Table: density, elastic constant C13 and shear modulus of crystals that contain carbon

The table lists 11 crystals that contain carbon together with their density, elastic constant C13 and shear modulus. All values were calculated with MACE-MPA-0 in MACE.

```
crystal,structure,density (g/cm³),C13 (GPa),shear modulus (GPa)
Si7SnC8,P3m1,3.8,73.0,138.7
InBiC3N6,R3c,4.2,58.3,16.5
Y3C2I,P-3m1,5.4,34.1,42.0
Zr4AlCdC2,P-6m2,6.1,62.6,58.6
Ge3Sn5C4,P3m1,6.1,44.3,11.9
Ti4In2CO,P-3m1,6.2,95.5,64.3
ZrC,NiAs type,6.6,122.1,141.5
SrHfCO,P3m1,6.6,76.8,22.5
Ge3Pb2C,P3m1,7.2,22.8,12.2
Mn2ReSnC,P4/mmm,11.0,74.5,63.6
Hf5C4N,R-3m,12.8,147.9,196.5
```

For the shear modulus, the two ends of the range are Hf5C4N and Ge3Sn5C4. Hf5C4N sits at the top with 196.5 GPa, and Ge3Sn5C4 sits at the bottom with 11.9 GPa. Sorting the rows by shear modulus reveals a pattern. Crystals whose shear modulus is higher tend to have an elastic constant C13 that is higher, though not in every case. The tendency does not hold everywhere. Take Si7SnC8 and SrHfCO. The shear modulus of Si7SnC8 is 138.7 GPa and that of SrHfCO is 22.5 GPa, so Si7SnC8 has the higher shear modulus. Even so, the elastic constant C13 of Si7SnC8 is lower than that of SrHfCO, 73.0 GPa compared with 76.8 GPa. Likewise, compare Y3C2I with InBiC3N6. The shear modulus is higher for Y3C2I, at 42.0 GPa rather than 16.5 GPa. The elastic constant C13 does not follow this order. It is lower for Y3C2I, 34.1 GPa against 58.3 GPa.